The table lists the minimum direct gap and longitudinal speed of sound of 15 crystals that contain palladium. All values were calculated with PBEsol in Quantum ESPRESSO 7.5.

```
crystal      structure  minimum direct gap (eV)  longitudinal speed of sound (km/s)
LiZrAlPd         F-43m                      1.1                                 5.9
HfPdSn    half-Heusler                      1.3                                 4.5
ZnPdF6             R-3                      1.6                                 3.9
TiPdSn    half-Heusler                      1.3                                 5.1
HfPdSi    half-Heusler                      1.5                                 5.1
LiHfAlPd         F-43m                      1.4                                 5.2
ZrPdSn    half-Heusler                      1.0                                 5.1
TiPdSi    half-Heusler                      1.5                                 6.3
Ca4PdS6           R-3c                      0.7                                 4.9
ZrPdGe    half-Heusler                      1.2                                 5.3
ScPdP     half-Heusler                      1.1                                 5.7
ScPdAs    half-Heusler                      0.7                                 5.1
HfPdGe    half-Heusler                      1.5                                 4.7
Ca4PdSe6          R-3c                      0.2                                 3.4
TiPdGe    half-Heusler                      1.5                                 5.5
```

Of all entries, the longitudinal speed of sound of TiPdSi is highest (6.3 km/s). That of Ca4PdSe6 is lowest (3.4 km/s). Between minimum direct gap and longitudinal speed of sound, no clear connection appears in this table. Averaged over the 3 crystals that contain titanium, the longitudinal speed of sound is 5.6 km/s. Averaged over the others, it is 4.9 km/s.